This log entry collects the formation energy and mean nearest-neighbour distance of 7 crystals of three elements, calculated at the PBEsol level in VASP 6.6.1. Unlike the other columns, the mean atomic mass was not obtained from the calculations. It follows from the formula.

| crystal | structure | mean atomic mass (u) | formation energy (eV/atom) | mean nearest-neighbour distance (Å) |
|---|---|---|---|---|
| Ti3GaN4 | P3m1 | 33.67 | -1.2117 | 1.954 |
| Si6SnC | Cm | 37.40 | 0.1959 | 2.162 |
| Zr4Hf3N7 | C2/m | 71.32 | -1.9799 | 2.242 |
| Fe11NiPt4 | Pmmm | 90.83 | -0.0663 | 2.574 |
| Zr8Si7Ge | C2/m | 62.44 | -0.6532 | 2.705 |
| LiAu2Pt | P2/m | 148.99 | -0.2636 | 2.728 |
| RbLiSe2 | P6_3/mmc | 62.59 | -0.7193 | 2.833 |

Plotted against each other, mean atomic mass and formation energy scatter without a clear trend in this set.